**Point defects in crystals that contain aluminium: outward shift of the neighbours and maximum shift of a host atom**

Values of outward shift of the neighbours and maximum shift of a host atom for 7 point defects in crystals that contain aluminium. They were calculated in UPET with PET-OMat-S.

```
crystal,crystal structure,defect,mean outward shift of neighbours (Å),max. shift of a host atom (Å)
Al4As3P,Pmm2,"P-on-Al antisite (next to 4 As), cell of 32 atoms",0.04,0.1
Ga3AlN4,P-43m,"Al-on-Ga antisite, cell of 32 atoms",-0.06,0.1
GaAlN2,Cm,"Ga-on-Al antisite (site 2 of 3), cell of 36 atoms",0.05,0.1
TiTa2NbAl12,Pmmm,"Nb-on-Al antisite (site 5 of 6), cell of 32 atoms",0.02,0.1
Al3As2P,P3m1,"As vacancy (site 1 of 2), cell of 53 atoms",-0.16,0.2
Al2Ga3As5,Imm2,"As vacancy (site 2 of 3), cell of 29 atoms",-0.19,0.5
Al5In2As6P,Cm,"As vacancy (site 4 of 6), cell of 27 atoms",-0.15,0.9
```

The maximum shift of a host atom mostly runs against the outward shift of the neighbours. A larger outward shift of the neighbours tends to mean a smaller maximum shift of a host atom. Compare the As vacancy in Al5In2As6P with the As vacancy in Al3As2P. The As vacancy in Al5In2As6P has the larger outward shift of the neighbours (-0.15 Å against -0.16 Å), but its maximum shift of a host atom is larger (0.9 Å against 0.2 Å). The Ga-on-Al antisite in GaAlN2 has the largest outward shift of the neighbours in the table, 0.05 Å. The As vacancy in Al2Ga3As5 has the smallest outward shift of the neighbours, -0.19 Å.